The table lists shear modulus and lattice parameter a for 11 crystals of the Cu3Au type, all calculated at the MACE-MPA-0 level with MACE.

| crystal | shear modulus (GPa) | a (Å) |
|---|---|---|
| Ru3Mo | 167 | 3.87 |
| Ir3Si | 126 | 3.83 |
| GaIr3 | 108 | 3.88 |
| MnNi3 | 100 | 3.58 |
| VPd3 | 93 | 3.91 |
| ScPt3 | 83 | 4.02 |
| Pd3Ru | 76 | 3.91 |
| TiAl3 | 66 | 3.96 |
| InPt3 | 59 | 4.06 |
| SrGa3 | 23 | 4.55 |
| CaSn3 | 18 | 4.77 |

The lattice parameter a mostly runs against the shear modulus here, with some exceptions. Compare Ru3Mo with MnNi3. The shear modulus of Ru3Mo is 167 GPa, that of MnNi3 100 GPa, and yet the lattice parameter a of Ru3Mo (3.87 Å) is larger than that of MnNi3 (3.58 Å). Between CaSn3 (18 GPa) and Ru3Mo (167 GPa) lies the whole spread of shear modulus in this table.